## Results for crystals of space group Immm: calculated formation energy, minimum direct gap, effective electron mass and mean nearest-neighbour distance

For each of 9 crystals of space group Immm, the formation energy, minimum direct gap, effective electron mass and mean nearest-neighbour distance given in the table were obtained from PBEsol calculations carried out with VASP 6.6.1.

| crystal | formation energy (eV/atom) | minimum direct gap (eV) | electron mass (mₑ) | mean nearest-neighbour distance (Å) |
|---|---|---|---|---|
| Ag5Br2Cl3 | -0.40 | 0.729 | 0.22 | 2.73 |
| MgPb2S3 | -0.81 | 1.231 | 0.24 | 2.73 |
| Y4InN5 | -1.47 | 0.781 | 0.26 | 2.39 |
| Sc2GaN3 | -1.40 | 1.641 | 0.36 | 2.17 |
| Cs5Br2Cl3 | -1.96 | 4.413 | 0.39 | 3.47 |
| K2ZnO2 | -1.20 | 0.520 | 0.40 | 2.26 |
| Mg5Zn2S7 | -1.21 | 1.240 | 0.48 | 2.55 |
| Sc2Ga2InN5 | -0.81 | 1.513 | 0.52 | 2.16 |
| Li2PdO2 | -1.43 | 1.762 | 0.84 | 1.95 |

With an effective electron mass of 0.84 mₑ, Li2PdO2 stands at the top of the set. Ag5Br2Cl3 stands at the bottom, with 0.22 mₑ. On the whole, a larger mean nearest-neighbour distance is accompanied by a smaller effective electron mass. An exception is Mg5Zn2S7. Its mean nearest-neighbour distance (2.55 Å) is larger than that of Sc2GaN3 (2.17 Å), yet its effective electron mass, 0.48 mₑ, is larger than the 0.36 mₑ of Sc2GaN3.